Calculated mean nearest-neighbour distance and density of crystals that contain titanium

Listed here are 14 crystals that contain titanium with their mean nearest-neighbour distance and density. The values were calculated with PET-OMat-S, using UPET. Mean atomic masses are derived from the formulae, not from the calculations.

```
crystal                    mean nearest-neighbour distance (Å)  mean atomic mass (u)  density (g/cm³)
Ti2CN (P3m1)                                             2.137                  30.4             5.10
HfTi4Ta2VSi8 (Cmmm)                                      2.587                  63.0             6.88
TiCo2Mo (Heusler)                                        2.596                  65.4             8.06
TiNb2Al9 (C2/m)                                          2.707                  39.7             4.13
ZrTiSi2 (Pmn2_1)                                         2.544                  48.8             4.95
TiTaV2Si8 (C222)                                         2.508                  46.3             5.62
HfTi2CN2 (P-3m1)                                         2.178                  52.4             8.21
Ti2MoSi6 (C222)                                          2.544                  40.0             4.79
Ca2LiLaTi4O12 (I4/mmm)                                   2.100                  30.5             4.29
ZrTiO4 (P2_12_12)                                        1.969                  33.8             4.84
TiClF3 (cubic perovskite)                                2.168                  28.1             3.63
TiZnN2 (P3m1)                                            2.000                  35.3             5.40
Ti3SiSe8 (C2/m)                                          2.506                  67.0             5.10
Ti3NbAl2C2 (P3m1)                                        2.316                  39.3             4.60
```

- On the whole, the mean nearest-neighbour distance is larger where the mean atomic mass is higher.
- Compared with TiNb2Al9, Ti3SiSe8 has the higher mean atomic mass (67.0 u against 39.7 u) and yet the smaller mean nearest-neighbour distance (2.506 Å against 2.707 Å).
- Another exception concerns HfTi2CN2 and Ti2MoSi6. Of the two, HfTi2CN2 has the higher mean atomic mass, 52.4 u as opposed to 40.0 u, whereas its mean nearest-neighbour distance is smaller: 2.178 Å for HfTi2CN2 and 2.544 Å for Ti2MoSi6.